# Outward shift of the neighbours, defect formation energy, maximum gap near the Fermi level and maximum shift of a host atom computed for a set of oxygen vacancies

Each of the 12 oxygen vacancies in the table was calculated with LDA in VASP, and the table gives the resulting outward shift of the neighbours, defect formation energy, maximum gap near the Fermi level and maximum shift of a host atom.

| crystal | crystal structure | defect | mean outward shift of neighbours (Å) | defect formation energy (eV) | max. gap near the Fermi level (eV) | max. shift of a host atom (Å) |
|---|---|---|---|---|---|---|
| SiO2 | I-42d | O vacancy, cell of 23 atoms | −0.320 | 5.535 | 5.3 | 0.7 |
| WO3 | ReO3 type | O vacancy, cell of 31 atoms | 0.097 | 0.612 | 0.5 | 0.1 |
| SnO2 | P4_2/mnm | O vacancy, +3% biaxial strain in the (001) plane, cell of 23 atoms | −0.035 | 4.490 | 1.1 | 0.1 |
| Ba2SrTi3O9 | P4mm | O vacancy (site 6 of 6), cell of 29 atoms | 0.173 | 5.494 | 2.0 | 0.2 |
| HfGeSn2O8 | Cmm2 | O vacancy (site 1 of 4), cell of 23 atoms | −0.146 | 4.554 | 2.1 | 0.6 |
| Mg2PtO4 | Imma | O vacancy (next to 2 Mg and 2 Pt), cell of 27 atoms | −0.007 | 3.796 | 0.6 | 0.1 |
| Al2GaInO6 | Cm | O vacancy (next to 3 Al and 1 Ga), cell of 29 atoms | −0.069 | 5.780 | 2.0 | 0.9 |
| Y3ScO6 | R3 | O vacancy (site 1 of 2), cell of 29 atoms | 0.066 | 7.266 | 2.8 | 0.1 |
| Ba2CaWO6 | I4/m | O vacancy (4-fold site), cell of 29 atoms | 0.101 | 6.569 | 2.7 | 0.3 |
| ScInCu2O4 | P-3m1 | O vacancy (site 2 of 2), cell of 31 atoms | −0.328 | 4.453 | 1.5 | 0.3 |
| Mg3Zn2O5 | C2/m | O vacancy (next to 3 Mg and 3 Zn), cell of 29 atoms | −0.063 | 5.692 | 2.6 | 0.3 |
| HfTiPb2O6 | Pmm2 | O vacancy (site 4 of 5), cell of 29 atoms | 0.183 | 5.168 | 1.4 | 0.3 |

- In most pairs of crystals, the one with the higher defect formation energy also has the larger maximum gap near the Fermi level.
- The comparison of the O vacancy in Al2GaInO6 with the O vacancy in SiO2 runs against the tendency: the defect formation energy of the O vacancy in Al2GaInO6 is higher (5.780 eV against 5.535 eV), whereas its maximum gap near the Fermi level is smaller (2.0 eV against 5.3 eV).
- Of all the entries, the O vacancy in SiO2 reaches the largest maximum gap near the Fermi level and the O vacancy in WO3 the smallest, with 5.3 eV and 0.5 eV respectively.
- With defect formation energies of 5.535 eV and 5.494 eV, the O vacancy in SiO2 and the O vacancy in Ba2SrTi3O9 are almost alike in this respect, but the maximum gap near the Fermi level is 5.3 eV for the O vacancy in SiO2 and 2.0 eV for the O vacancy in Ba2SrTi3O9.